Results for crystals of three elements: band gaps

The band gaps of 10 crystals of three elements are listed below. They were computed with GPAW 26.7.0, using MS2. Before these calculations, the structures were relaxed with LDA. The column with the mean atomic mass is not a computed result. It is derived from the formula.

| crystal | structure | band gap (eV) | mean atomic mass (u) |
|---|---|---|---|
| KNbO3 | P4mm | 1.906 | 36.00 |
| Mg2SeS | R3m | 3.559 | 39.91 |
| NaLaO2 | R-3m | 4.438 | 48.47 |
| Zn2SeS | R3m | 1.997 | 60.45 |
| GaSiGe2 | P1 | 0.000 | 60.77 |
| AlCuSe2 | I-42d | 1.511 | 62.12 |
| NbAlRu2 | P4/mmm | 0.000 | 80.51 |
| Cd2SeS | R3m | 1.093 | 83.96 |
| Ta3Co8Mo | P3m1 | 0.000 | 92.52 |
| Hg2SeS | R3m | 0.000 | 128.05 |

Along Zn2SeS 1.997 eV, Cd2SeS 1.093 eV, Hg2SeS 0.000 eV, one element is replaced by the next one down its group. Each step lowers the band gap. The band gap and the mean atomic mass tend to move in opposite directions. Where the band gap is larger, the mean atomic mass is mostly lower.

Cd2SeS does not fit the pattern when set beside GaSiGe2. Its band gap is larger (1.093 eV against 0.000 eV). Its mean atomic mass is higher (83.96 u against 60.77 u). Likewise, NaLaO2 has a larger band gap than KNbO3 (4.438 eV and 1.906 eV). Its mean atomic mass does not follow. It is higher, with 48.47 u for NaLaO2 and 36.00 u for KNbO3.